For 6 crystals that contain magnesium we list here the volume per atom and density, which were obtained from calculations with SevenNet-l3i5, carried out in SevenNet. Of the quantities in the table, only the mean atomic mass is not a calculated result, being given by the formula of each crystal.

| crystal | structure | mean atomic mass (u) | volume per atom (Å³) | density (g/cm³) |
|---|---|---|---|---|
| MgAg2GeTe4 | I-42m | 102.88 | 33.01 | 5.2 |
| MgZnTe2 | Cmmm | 86.22 | 33.73 | 4.2 |
| MgZnSe2 | P3m1 | 61.91 | 25.38 | 4.1 |
| Mg6BiSbAs2 | Fmm2 | 62.64 | 27.49 | 3.8 |
| Mg4TeSeS2 | Cm | 45.99 | 26.58 | 2.9 |
| Na2Mg2SiSe | Pmm2 | 33.61 | 27.05 | 2.1 |

Of the crystals listed, MgZnTe2 has the largest volume per atom, 33.73 Å³, and MgZnSe2 the smallest, at 25.38 Å³. The volume per atom and the mean atomic mass tend to go together: where the volume per atom is larger, the mean atomic mass is mostly higher as well. A departure from this tendency is seen for Na2Mg2SiSe and MgZnSe2. Of the two, Na2Mg2SiSe has the larger volume per atom, 27.05 Å³ compared with 25.38 Å³, whereas its mean atomic mass, 33.61 u, is lower than the 61.91 u of MgZnSe2. Among the 3 crystals that contain selenium, the volume per atom is 26.34 Å³ on average, while the remaining crystals give a mean of 31.41 Å³.